Antimony-doped crystals that contain tin: distance to the site's neighbours, change in volume per atom, density of states near the Fermi level and substitution energy

Listed: distance to the site's neighbours, change in volume per atom, density of states near the Fermi level and substitution energy of 7 antimony-doped crystals that contain tin, computed with PBEsol in VASP.

\begin{tabular}{lrrrrrr}
\hline
crystal & crystal structure & defect & mean distance to neighbours (Å) & change in volume (\%) & DOS within 0.4 eV of the Fermi level (states/eV per atom) & substitution energy (eV) \\
\hline
HfSnTe2S2 & Imma & Sb-doped, cell of 24 atoms & 2.96 & -1.05 & 0.33 & 1.1 \\
SiSn & R-3m & Sb-doped, cell of 28 atoms & 2.81 & 2.44 & 0.27 & 0.1 \\
Sn & P6\_3/mmc & Sb-doped, cell of 36 atoms & 2.89 & 0.42 & 0.25 & 0.5 \\
SnGeSiC & R3m & Sb-doped, cell of 28 atoms & 2.28 & 0.73 & 0.15 & 1.3 \\
PtSn2 & fluorite & Sb-doped, cell of 24 atoms & 2.82 & 0.30 & 0.40 & 0.5 \\
SnC & R-3m & Sb-doped, cell of 28 atoms & 2.23 & 0.30 & 0.22 & 1.1 \\
Hf2SnC & P6\_3/mmc & Sb-doped, cell of 32 atoms & 3.17 & -0.05 & 0.35 & 0.2 \\
\hline
\end{tabular}

A higher density of states near the Fermi level mostly goes with a larger distance to the site's neighbours here. The trend is not followed by Sb-doped PtSn2 and Sb-doped HfSnTe2S2. The density of states near the Fermi level of Sb-doped PtSn2 is higher (0.40 states/eV per atom, against 0.33 states/eV per atom for Sb-doped HfSnTe2S2), while the distance to the site's neighbours of Sb-doped PtSn2, at 2.82 Å, is smaller than the 2.96 Å of Sb-doped HfSnTe2S2. The distance to the site's neighbours ranges from 2.23 Å for Sb-doped SnC to 3.17 Å for Sb-doped Hf2SnC. The defects are neutral. Their energies are for atoms exchanged with the pure elements.